**Computed density, mean nearest-neighbour distance and formation energy of crystals of three elements**

This table collects density, mean nearest-neighbour distance and formation energy for 9 crystals of three elements, each calculated with SevenNet-l3i5 in SevenNet 0.13.0.

| crystal | structure | density (g/cm³) | mean nearest-neighbour distance (Å) | formation energy (eV/atom) |
|---|---|---|---|---|
| Si2PbN4 | Cc | 6.2 | 1.79 | -0.143 |
| FeCoB2 | Pmn2_1 | 7.2 | 1.97 | -0.410 |
| CdSiP2 | P-4m2 | 3.9 | 2.36 | -0.178 |
| CoIr2Si6 | P-3m1 | 7.8 | 2.36 | -0.498 |
| Si4Ge11Sn | Pm | 4.5 | 2.45 | 0.040 |
| ZrCo6Ge6 | P6/mmm | 8.4 | 2.46 | -0.360 |
| Al2BiSe4 | P4/nnc | 4.8 | 2.51 | -0.751 |
| VGeSn | Fdd2 | 7.5 | 2.68 | 0.086 |
| K4CdP2 | R-3m | 2.1 | 2.93 | -0.393 |

In this table, density and formation energy show no clear relation. VGeSn and Al2BiSe4 mark the two ends of the range in formation energy, with 0.086 eV/atom and -0.751 eV/atom.